For 14 crystals of four elements I ran RPBE calculations in VASP. The table shows the resulting volume per atom and effective electron mass.

| crystal | structure | volume per atom (Å³) | electron mass (mₑ) |
|---|---|---|---|
| SrTiAl2O6 | I-42m | 10.51 | 1.499 |
| ScAl2InN4 | R3m | 10.58 | 0.582 |
| HfAl2PbO6 | P4/mmm | 10.64 | 0.514 |
| VInSi2O8 | I-4m2 | 10.72 | 2.203 |
| TiAl2PbO6 | I-42m | 10.72 | 1.638 |
| ZrHfGe2O8 | I-4m2 | 12.37 | 0.471 |
| SrTi2PbO6 | Fm-3m | 12.67 | 0.653 |
| BaSrHf2O6 | Cmmm | 14.77 | 0.507 |
| BaSrHf2O6 | P4/mmm | 14.80 | 0.502 |
| BaSrZr2O6 | Fm-3m | 15.19 | 0.528 |
| BaSrZr2O6 | Pmm2 | 15.23 | 0.624 |
| GaBSbP | P3m1 | 20.11 | 0.390 |
| AlBSbP | P3m1 | 20.20 | 0.270 |
| Mg2CdHgSe4 | Pmm2 | 29.62 | 0.120 |

In general, the volume per atom goes down as the effective electron mass goes up. Where the effective electron mass is larger, the volume per atom tends to be smaller. One case that doesn't fit is BaSrZr2O6 (Pmm2) compared with ZrHfGe2O8. The effective electron mass of BaSrZr2O6 (Pmm2) is 0.624 mₑ and that of ZrHfGe2O8 is 0.471 mₑ, but the volume per atom of BaSrZr2O6 (Pmm2) (15.23 Å³) is larger than the 12.37 Å³ of ZrHfGe2O8. Another exception is SrTi2PbO6: its effective electron mass is larger than that of HfAl2PbO6 (0.653 mₑ against 0.514 mₑ), yet its volume per atom is larger (12.67 Å³ against 10.64 Å³).